For 9 point defects in crystals that contain aluminium, change in volume per atom, substitution energy and distance to the site's neighbours as calculated with MACE-MPA-0 using MACE.

| crystal | crystal structure | defect | change in volume (%) | substitution energy (eV) | mean distance to neighbours (Å) |
|---|---|---|---|---|---|
| TaAl3 | I4/mmm | Zr-doped, cell of 36 atoms | 1.20 | -0.377 | 2.8251 |
| TiAl6W | P4/mmm | Nb-doped, cell of 32 atoms | -0.02 | -0.159 | 2.7811 |
| Ti4Al3Ga | Pmmm | Nb-doped, cell of 32 atoms | 0.21 | 0.150 | 2.8407 |
| CaAl2 | cubic Laves | Pb-doped, cell of 24 atoms | 2.43 | 0.481 | 2.9770 |
| Al5NiCu2Ag2 | Cm | Sn-doped, cell of 30 atoms | 2.30 | 0.611 | 2.7480 |
| Al5As2P3 | R3m | Sb-doped, cell of 30 atoms | 1.44 | 0.988 | 2.6186 |
| AlIn5N6 | P3m1 | C-doped, cell of 36 atoms | 0.27 | 1.790 | 2.1609 |
| Al3InN4 | P3m1 | Ge-doped, cell of 32 atoms | 0.89 | 2.546 | 1.9224 |
| AlH6ClO4 | C2/c | S-doped, cell of 48 atoms | -2.35 | 2.679 | 2.1809 |

Of all entries, Pb-doped CaAl2 has the largest distance to the site's neighbours and Ge-doped Al3InN4 the smallest distance to the site's neighbours, with 2.9770 Å and 1.9224 Å. On the whole, the larger the distance to the site's neighbours, the lower the substitution energy. Against the trend, Pb-doped CaAl2 has a larger distance to the site's neighbours than Zr-doped TaAl3, 2.9770 Å against 2.8251 Å, while its substitution energy of 0.481 eV is higher than the -0.377 eV of Zr-doped TaAl3. The defects are neutral, and their energies refer to atoms exchanged with the pure elements.